For 19 films with (11-20) faces that contain arsenic, we calculated the mean nearest-neighbour distance and surface energy. The calculations used PET-MAD-S 1.6 and were carried out in UPET.

```json
[
  {"crystal": "AlGaAsN(11-20)", "crystal structure": "P3m1", "film": "7.0 Å", "mean nearest-neighbour distance (Å)": 2.01, "surface energy (J/m²)": 0.13},
  {"crystal": "GaIn2AsN2(11-20)", "crystal structure": "P3m1", "film": "3.6 Å", "mean nearest-neighbour distance (Å)": 2.05, "surface energy (J/m²)": 0.31},
  {"crystal": "GaInAsN(11-20)", "crystal structure": "R3m", "film": "5.7 Å", "mean nearest-neighbour distance (Å)": 2.07, "surface energy (J/m²)": 0.80},
  {"crystal": "Al5SbAs3P(11-20)", "crystal structure": "R3m", "film": "4.0 Å", "mean nearest-neighbour distance (Å)": 2.39, "surface energy (J/m²)": 0.62},
  {"crystal": "Al3In2As2P3(11-20)", "crystal structure": "R3m", "film": "8.1 Å", "mean nearest-neighbour distance (Å)": 2.40, "surface energy (J/m²)": 0.78},
  {"crystal": "GaAlAs2(11-20)", "crystal structure": "P3m1", "film": "8.0 Å", "mean nearest-neighbour distance (Å)": 2.42, "surface energy (J/m²)": 0.69},
  {"crystal": "Al2GaAs3(11-20)", "crystal structure": "P3m1", "film": "8.0 Å", "mean nearest-neighbour distance (Å)": 2.43, "surface energy (J/m²)": 0.79},
  {"crystal": "AlIn2AsP2(11-20)", "crystal structure": "P3m1", "film": "6.2 Å", "mean nearest-neighbour distance (Å)": 2.45, "surface energy (J/m²)": 0.74},
  {"crystal": "AlInAs2(11-20)", "crystal structure": "R3m", "film": "8.3 Å", "mean nearest-neighbour distance (Å)": 2.48, "surface energy (J/m²)": 0.65},
  {"crystal": "AlGa2In2As5(11-20)", "crystal structure": "R3m", "film": "8.4 Å", "mean nearest-neighbour distance (Å)": 2.49, "surface energy (J/m²)": 0.61},
  {"crystal": "Ga2SbAs(11-20)", "crystal structure": "R3m", "film": "8.3 Å", "mean nearest-neighbour distance (Å)": 2.49, "surface energy (J/m²)": 0.56},
  {"crystal": "Al3In2SbAs4(11-20)", "crystal structure": "R3m", "film": "8.4 Å", "mean nearest-neighbour distance (Å)": 2.50, "surface energy (J/m²)": 0.63},
  {"crystal": "AlInSbAs(11-20)", "crystal structure": "P3m1", "film": "6.6 Å", "mean nearest-neighbour distance (Å)": 2.53, "surface energy (J/m²)": 0.57},
  {"crystal": "Cd2AsCl(11-20)", "crystal structure": "P3m1", "film": "4.5 Å", "mean nearest-neighbour distance (Å)": 2.53, "surface energy (J/m²)": 0.18},
  {"crystal": "GaIn2As3(11-20)", "crystal structure": "P3m1", "film": "8.4 Å", "mean nearest-neighbour distance (Å)": 2.53, "surface energy (J/m²)": 0.55},
  {"crystal": "In5As3P2(11-20)", "crystal structure": "R3m", "film": "8.5 Å", "mean nearest-neighbour distance (Å)": 2.57, "surface energy (J/m²)": 0.61},
  {"crystal": "In5Sb2As2P(11-20)", "crystal structure": "R3m", "film": "4.5 Å", "mean nearest-neighbour distance (Å)": 2.63, "surface energy (J/m²)": 0.44},
  {"crystal": "GaIn2Sb2As(11-20)", "crystal structure": "P3m1", "film": "9.0 Å", "mean nearest-neighbour distance (Å)": 2.63, "surface energy (J/m²)": 0.49},
  {"crystal": "CaAgAs(11-20)", "crystal structure": "P6_3/mmc", "film": "6.6 Å", "mean nearest-neighbour distance (Å)": 2.70, "surface energy (J/m²)": 0.94}
]
```

Knowing the mean nearest-neighbour distance of a crystal here says little about its surface energy. CaAgAs(11-20) has the highest surface energy in the table. The lowest belongs to AlGaAsN(11-20).